### Calculated values of maximum atomic spin moment and maximum gap near the Fermi level for point defects in crystals that contain nitrogen

The table lists the maximum atomic spin moment and maximum gap near the Fermi level of 10 point defects in crystals that contain nitrogen, which we calculate with r2SCAN in VASP. We relax the crystal structures with PBEsol before these calculations.

\begin{tabular}{lrrrr}
\hline
crystal & crystal structure & defect & max. spin moment of an atom (μB) & max. gap near the Fermi level (eV) \\
\hline
AlBN2 & P3m1 & B vacancy (site 2 of 2), −2\% biaxial strain in the (0001) plane, cell of 31 atoms & 0.322 & 2.4 \\
Mg4Si2GeSnN8 & P1 & Mg-on-Si antisite (site 2 of 2), cell of 32 atoms & 0.310 & 3.0 \\
Si3N4 & P6\_3/m & 3.12\% C & 0.388 & 2.9 \\
Ge3N4 & P6\_3/m & N vacancy (site 1 of 2), cell of 27 atoms & 0.136 & 1.6 \\
AlN & wurtzite & H interstitial, cell of 49 atoms & 0.295 & 2.4 \\
Ge3Sn3N8 & R3 & C-doped, cell of 28 atoms & 0.408 & 1.0 \\
Al5BN6 & R3 & Al vacancy (site 2 of 3), cell of 47 atoms & 0.502 & 3.5 \\
MgGeN2 & R-3m & far pair of C dopants, cell of 28 atoms & 0.236 & 2.3 \\
Si3Ge3N8 & P-6 & 6.25\% C & 0.394 & 1.4 \\
Al3BN4 & P-42m & Li interstitial, +2.4\% biaxial strain in the (001) plane, cell of 33 atoms & 0.185 & 1.5 \\
\hline
\end{tabular}

- Of all entries, the Al vacancy in Al5BN6 shows the largest maximum gap near the Fermi level (3.5 eV) and C-doped Ge3Sn3N8 the smallest maximum gap near the Fermi level (1.0 eV).
- No clear tendency connects maximum atomic spin moment and maximum gap near the Fermi level in the table.
- The maximum atomic spin moment of Si3N4 with 3.12% C is 0.388 μB and that of Si3Ge3N8 with 6.25% C is 0.394 μB, almost the same, yet the maximum gap near the Fermi level differs clearly, 2.9 eV against 1.4 eV.